Comparison of crystals of space group P4/mmm by volume per atom, elastic constant C33 and transverse speed of sound

Here you will find 13 crystals of space group P4/mmm with their volume per atom, elastic constant C33 and transverse speed of sound, each value calculated using SevenNet-0 as implemented in SevenNet 0.13.0.

```
crystal     volume per atom (Å³)  C33 (GPa)  transverse speed of sound (km/s)
CaCuSe2                    23.20         57                             1.444
TiPd                       15.77        245                             1.495
FeNiPt2                    13.57        209                             2.086
CoPt                       13.58        245                             2.111
Cs2CaV4O12                 18.59         71                             2.138
NaPbO2                     14.17        274                             2.498
CdCo2Si                    12.99        245                             2.625
TiWC2                      10.31        784                             3.001
Hf2CN                      12.10        510                             3.143
Ba2TiRuO6                  13.26        245                             3.394
Ca2NbSnO6                  13.50        297                             3.512
CaCuO2                     12.00        160                             3.519
TiNbN2                     10.38        604                             3.778
```

- At 3.778 km/s, TiNbN2 tops the table in transverse speed of sound, while CaCuSe2 sits at the bottom with 1.444 km/s.
- As a rough rule in this set, the larger the volume per atom, the lower the transverse speed of sound, with some pairs breaking the pattern.
- The trend does not hold for Ca2NbSnO6 compared with TiWC2. Although Ca2NbSnO6 has the larger volume per atom, 13.50 Å³ against 10.31 Å³, its transverse speed of sound of 3.512 km/s is higher than the 3.001 km/s of TiWC2.
- The same kind of exception appears for Cs2CaV4O12 and FeNiPt2. The volume per atom of Cs2CaV4O12 is larger (18.59 Å³ against 13.57 Å³ for FeNiPt2), and still its transverse speed of sound is higher, with 2.138 km/s compared with 2.086 km/s.
- A similar volume per atom does not guarantee a similar transverse speed of sound. Compare FeNiPt2 (13.57 Å³, 2.086 km/s) with Ca2NbSnO6 (13.50 Å³, 3.512 km/s).